What follows is a table of 11 films that contain vanadium with their density of states near the Fermi level and mean nearest-neighbour distance. None of the values is measured. All were calculated at the PBE level using CP2K 2026.2.

| crystal | crystal structure | film | DOS within 0.2 eV of the Fermi level (states/eV per atom) | mean nearest-neighbour distance (Å) |
|---|---|---|---|---|
| VNi2(001) | – | 8 Å, Ni at the surface | 1.4 | 2.49 |
| HfTiV2S4(010) | – | 12 Å, Hf at the surface | 0.7 | 2.37 |
| Ta2VC3(110) | – | 9 Å, V at the surface | 0.4 | 2.11 |
| VPt2(001) | Immm | 4.2 Å | 1.9 | 2.74 |
| TiV2W(110) | Heusler | 6.5 Å | 1.7 | 2.60 |
| TiVSi4(010) | Amm2 | 3.5 Å | 1.4 | 2.44 |
| VNi2RuSi4(110) | – | 8 Å, V at the surface | 0.4 | 2.43 |
| V2N(110) | I4_1/amd | 5.6 Å | 1.0 | 1.91 |
| HfV3(100) | Cmmm | 9.2 Å | 1.3 | 2.47 |
| Ta2VN3(11-20) | – | 9 Å, V at the surface | 0.3 | 2.12 |
| VN(110) | zinc blende | 7.7 Å | 0.9 | 1.85 |

As a rule, though not a strict one, the crystals with a larger mean nearest-neighbour distance are also those with a higher density of states near the Fermi level. The tendency does not always hold. For VNi2RuSi4(110) the mean nearest-neighbour distance is 2.43 Å, for V2N(110) it is 1.91 Å. The density of states near the Fermi level of VNi2RuSi4(110) is 0.4 states/eV per atom, which is lower than the 1.0 states/eV per atom of V2N(110). The density of states near the Fermi level spans from 0.3 states/eV per atom for Ta2VN3(11-20) up to 1.9 states/eV per atom for VPt2(001).